This page collects the calculated lattice parameter c, formation energy and band gap of 7 crystals of space group I-42d that contain arsenic, obtained with LDA in GPAW.

| crystal | c (Å) | formation energy (eV/atom) | band gap (eV) |
|---|---|---|---|
| ZnGeAs2 | 11.091 | -0.133 | 0.2 |
| In2BiAs | 12.537 | -0.074 | 0.0 |
| CdSiAs2 | 10.926 | -0.100 | 0.6 |
| In2SbAs | 12.396 | -0.146 | 0.0 |
| ZnSiAs2 | 10.845 | -0.177 | 1.0 |
| Ga2AsP | 11.057 | -0.350 | 1.1 |
| MgSiAs2 | 10.578 | -0.303 | 1.1 |

In2BiAs has the highest formation energy in the table, -0.074 eV/atom, and Ga2AsP the lowest formation energy, -0.350 eV/atom. Where the band gap is larger, the formation energy is usually lower. One exception is CdSiAs2 compared with In2SbAs: a larger band gap (0.6 eV against 0.0 eV), but a higher formation energy (-0.100 eV/atom against -0.146 eV/atom). The LDA band gaps should be read as underestimates, since they are usually smaller than measured.